**Computed surface energy, mean nearest-neighbour distance and density of states near the Fermi level across films that contain silicon**

Here you will find 10 films that contain silicon with their surface energy, mean nearest-neighbour distance and density of states near the Fermi level, each value calculated using PBEsol as implemented in Quantum ESPRESSO 7.5.

```
crystal            crystal structure    film  surface energy (J/m²)  mean nearest-neighbour distance (Å)  DOS within 0.2 eV of the Fermi level (states/eV per atom)
PtSi(010)                       Pnma   5.4 Å                    1.7                                 2.37                                                      0.389
Ni2SiGe(010)                  Pmc2_1  17.0 Å                    2.3                                 2.28                                                      0.425
Ni2Si(100)                      Pnma   9.8 Å                    2.1                                 2.29                                                      0.481
Co2NiSi6(100)                   Immm   7.5 Å                    1.9                                 2.30                                                      0.516
TiIrSi2(010)                  P2_1/m   8.0 Å                    1.6                                 2.41                                                      0.620
CoNiSi2Ge2(11-20)               R-3m   5.8 Å                    1.5                                 2.32                                                      0.637
Ti2Si3Ge(100)                     C2   4.2 Å                    1.7                                 2.46                                                      0.648
WSiGe(100)                      I4mm   6.5 Å                    2.6                                 2.57                                                      0.731
TaWSi4(010)                     Cmmm   4.0 Å                    2.5                                 2.50                                                      1.010
Ti2SiGe(010)                   P-6m2   7.0 Å                    1.7                                 2.44                                                      1.063
```

Of all entries, Ti2SiGe(010) has the highest density of states near the Fermi level (1.063 states/eV per atom) and PtSi(010) has the lowest density of states near the Fermi level (0.389 states/eV per atom). As a rough rule in this set, the higher the density of states near the Fermi level, the larger the mean nearest-neighbour distance, with some pairs breaking the pattern. The trend does not hold for Ni2Si(100) compared with PtSi(010). Although Ni2Si(100) has the higher density of states near the Fermi level, 0.481 states/eV per atom against 0.389 states/eV per atom, its mean nearest-neighbour distance of 2.29 Å is smaller than the 2.37 Å of PtSi(010). Among these crystals, 4 contain nickel. Their mean density of states near the Fermi level is 0.515 states/eV per atom, while the rest have a mean density of states near the Fermi level of 0.744 states/eV per atom.